Table of maximum atomic spin moment and maximum gap near the Fermi level for point defects in crystals that contain zirconium

With PBE in VASP, we calculate the maximum atomic spin moment and maximum gap near the Fermi level of 7 point defects in crystals that contain zirconium and list them below.

\begin{tabular}{lrrrr}
\hline
crystal & crystal structure & defect & max. spin moment of an atom (μB) & max. gap near the Fermi level (eV) \\
\hline
CsRbZrCl6 & F-43m & Rb vacancy, cell of 35 atoms & 0.04 & 3.7 \\
CaCeZr2O7 & Imma & Sb-doped, cell of 44 atoms & 0.27 & 1.4 \\
Zr3Hf3N4O6 & Cm & 12.5\% C & 0.27 & 2.0 \\
ZrTi2Pb3O9 & Pmm2 & 11.1\% N & 0.45 & 1.5 \\
Zr2N2O & P2\_1/m & Zr vacancy (4-fold site), cell of 39 atoms & 0.47 & 1.0 \\
ZrHf3O8 & P-4m2 & Hf vacancy (site 1 of 2), cell of 47 atoms & 0.55 & 3.6 \\
Zr2HfTiO8 & Pm & Zr vacancy (site 1 of 2), cell of 23 atoms & 0.79 & 2.1 \\
\hline
\end{tabular}

The maximum atomic spin moment is largest for the Zr vacancy in Zr2HfTiO8 and smallest for the Rb vacancy in CsRbZrCl6: 0.79 μB against 0.04 μB. The maximum atomic spin moment does not follow the maximum gap near the Fermi level in any clear way across these crystals. The 3 crystals that contain hafnium have a mean maximum atomic spin moment of 0.54 μB, while the others average 0.31 μB.